# Calculated density of states near the Fermi level and work function of films that contain aluminium

This table holds 11 films that contain aluminium. For each one it gives the density of states near the Fermi level and work function, as calculated with PBEsol in VASP. Before these calculations, all structures had been relaxed with PBE.

```
crystal	crystal structure	film	DOS within 0.2 eV of the Fermi level (states/eV per atom)	work function (eV)
TiAl(110)	P4/mmm	8.0 Å	1.11	4.11
AlCo(110)	CsCl type	6.0 Å	0.91	4.88
Al2In2CoAu(11-20)	R-3m	6.3 Å	0.65	4.40
Al4Ni3(001)	C2/m	4.6 Å	0.65	4.50
Al2Ni(001)	Immm	12.0 Å	0.52	4.16
Al6CuPt2(10-10)	P-3m1	7.2 Å	0.44	4.43
TaAl12(001)	Im-3	11.5 Å	0.43	4.19
Al2Pt(100)	I4/mcm	12.2 Å	0.42	4.07
Li9Al4(110)	P-1	13.0 Å	0.41	3.71
LiAl2Ni(110)	Heusler	4.2 Å	0.38	3.84
AlCu(100)	C2/m	15.9 Å	0.29	4.08
```

In most cases, a crystal with a larger work function also has a higher density of states near the Fermi level. This is a tendency, not a law. Compare Al6CuPt2(10-10) and TiAl(110): work function 4.43 eV and 4.11 eV, density of states near the Fermi level 0.44 states/eV per atom and 1.11 states/eV per atom. Here the crystal with the larger work function has the lower density of states near the Fermi level, against the trend. TiAl(110) and Al2Pt(100) are close in work function, with 4.11 eV and 4.07 eV. In density of states near the Fermi level they are far apart, at 1.11 states/eV per atom and 0.42 states/eV per atom. Of all crystals here, TiAl(110) has the highest density of states near the Fermi level. Its value is 1.11 states/eV per atom. The lowest density of states near the Fermi level belongs to AlCu(100), with 0.29 states/eV per atom.